The data set contains 11 point defects in crystals that contain sulfur. For each, the change in volume per atom and distance to the site's neighbours were calculated with PET-OMAD-S, using UPET.

\begin{tabular}{lrrrr}
\hline
crystal & crystal structure & defect & change in volume (\%) & mean distance to neighbours (Å) \\
\hline
NbCu3S4 & P-43m & 12.5\% P & -0.2 & 2.323 \\
TiS & NiAs type & 12.5\% Se & 2.2 & 2.530 \\
Pb5Se3S2 & C2/m & 11.1\% Cl & 0.4 & 3.146 \\
Zr4Al2CS & P-3m1 & N-doped, cell of 32 atoms & -0.7 & 2.285 \\
AlAg2BS4 & I-4 & Ga-doped, cell of 40 atoms & 2.7 & 2.262 \\
Cd2SnSeS2 & I4mm & Al-doped, cell of 30 atoms & -1.8 & 2.494 \\
Cu2GeTeS2 & Imm2 & As-doped, cell of 30 atoms & 0.8 & 2.358 \\
In2Cu2SeS3 & C2 & 25\% Hg & -0.2 & 2.557 \\
ZnCd3SeS3 & Ima2 & In-doped, cell of 32 atoms & 2.1 & 2.518 \\
CdZnS2 & P3m1 & Al-doped, cell of 36 atoms & 0.4 & 2.308 \\
MgPb2SeS2 & P-3m1 & 12.5\% As, +3\% biaxial strain in the (0001) plane & 0.1 & 2.873 \\
\hline
\end{tabular}

The change in volume per atom does not follow the distance to the site's neighbours in any evident way within this set.